# Computed values of mean nearest-neighbour distance, elastic constant C12 and lattice parameter c in crystals of space group P6_422

This table covers 7 crystals of space group P6_422. For each crystal it gives mean nearest-neighbour distance, elastic constant C12 and lattice parameter c. The values come from PBE calculations run in the unnamed plane-wave code.

| crystal | mean nearest-neighbour distance (Å) | C12 (GPa) | c (Å) |
|---|---|---|---|
| WPb2 | 2.9943 | 63 | 7.63 |
| WSn2 | 2.9239 | 70 | 7.52 |
| HfSi2 | 2.6819 | 61 | 6.86 |
| NbSi2 | 2.5892 | 69 | 6.61 |
| TaSi2 | 2.5828 | 77 | 6.59 |
| WSi2 | 2.5787 | 79 | 6.65 |
| VSi2 | 2.4895 | 56 | 6.36 |

For WPb2, the mean nearest-neighbour distance is 2.9943 Å. No other crystal in the table reaches this value. At the other end, VSi2 has the smallest mean nearest-neighbour distance, 2.4895 Å. In this table, a larger lattice parameter c tends to go with a larger mean nearest-neighbour distance. The tendency has exceptions. WSi2 and NbSi2 are an example of an exception. Although the lattice parameter c of WSi2 is larger, at 6.65 Å against 6.61 Å, its mean nearest-neighbour distance is smaller, at 2.5787 Å against 2.5892 Å.